The table lists mean nearest-neighbour distance, density and formation energy for 17 crystals that contain antimony, calculated at the r2SCAN level with VASP. The mean atomic mass is not a calculated result but follows from the formula.

| crystal | structure | mean atomic mass (u) | mean nearest-neighbour distance (Å) | density (g/cm³) | formation energy (eV/atom) |
|---|---|---|---|---|---|
| InAu2Sb3 | P3m1 | 145.7 | 2.7218 | 8.10 | 0.004 |
| BaSb2O6 | P-31m | 53.0 | 2.0776 | 5.56 | −2.147 |
| Ga2B2Sb3As | Pm | 75.2 | 2.3483 | 5.63 | 0.259 |
| AlGa3Sb3As | Cm | 84.5 | 2.5593 | 5.12 | −0.279 |
| Y4Sb2Se3 | P-43m | 92.9 | 2.8885 | 4.23 | −1.219 |
| In6Sb2As2PN | Cm | 93.9 | 2.5027 | 5.69 | −0.167 |
| Al5Sb2P3 | Cm | 47.1 | 2.4311 | 3.30 | −0.493 |
| SrHfSb2 | R-3m | 127.4 | 3.0340 | 7.03 | −0.918 |
| GaInSb2 | Pmn2_1 | 107.0 | 2.6980 | 5.56 | −0.223 |
| AlSbPN | R3m | 48.4 | 2.1291 | 4.37 | −0.077 |
| InPd2Sb | Pmn2_1 | 112.4 | 2.6771 | 9.54 | −0.505 |
| Al5Sb4As | Cm | 69.7 | 2.5941 | 4.12 | −0.315 |
| AlGa3Sb3As | Amm2 | 84.5 | 2.5735 | 5.10 | −0.258 |
| Ga2InSb2As | Cm | 95.5 | 2.5691 | 5.53 | −0.268 |
| AlGa2InSb3P | Pm | 84.7 | 2.5470 | 4.98 | −0.239 |
| In7Sb2P5 | R3m | 85.9 | 2.5912 | 5.04 | −0.280 |
| PtSb | P6_3/mmc | 158.4 | 2.6280 | 10.69 | −0.226 |

In general, the mean atomic mass is higher where the mean nearest-neighbour distance is larger. Compare Al5Sb4As with In6Sb2As2PN: the mean nearest-neighbour distance is 2.5941 Å against 2.5027 Å, while the mean atomic mass is 69.7 u against 93.9 u, so the mean atomic mass of Al5Sb4As is lower despite its larger mean nearest-neighbour distance. The mean nearest-neighbour distance barely separates In7Sb2P5 (2.5912 Å) from PtSb (2.6280 Å). The mean atomic mass does: 85.9 u against 158.4 u.